Calculated minimum optical phonon frequency, electronic permittivity and formation energy of crystals that contain barium

Calculations with PBE, performed in VASP, provide the minimum optical phonon frequency, electronic permittivity and formation energy of 6 crystals that contain barium, which are shown in the table.

```
crystal             min. optical phonon at Γ (cm⁻¹)  electronic relative permittivity  formation energy (eV/atom)
BaSrZrHfO6 (Pmmm)                               −92                             4.616                       −3.34
Ba2HfTiO6 (Pmm2)                               −247                             5.183                       −3.23
BaSrTi2O6 (I4mm)                                −97                             5.894                       −3.12
BaSrHfSnO6 (I-4)                                −44                             4.390                       −2.81
BaHfTiSnO6 (F-43m)                             −130                             6.875                       −2.78
BaPbSeS (R3m)                                    40                             7.870                       −1.29
```

The values of formation energy span the interval between BaSrZrHfO6, at −3.34 eV/atom, and BaPbSeS, at −1.29 eV/atom. A higher formation energy usually goes together with a higher electronic permittivity in this table. The comparison of BaSrHfSnO6 with Ba2HfTiO6 runs against this pattern. Although BaSrHfSnO6 has a higher formation energy (−2.81 eV/atom versus −3.23 eV/atom), its electronic permittivity of 4.390 is lower than that of Ba2HfTiO6 (5.183). Although BaSrHfSnO6 and BaHfTiSnO6 are almost equal in formation energy, at −2.81 eV/atom and −2.78 eV/atom, their electronic permittivity differs markedly: 4.390 against 6.875. Imaginary phonon frequencies are listed in the table as negative numbers. Where such a value appears, the structure is not stable in the form given.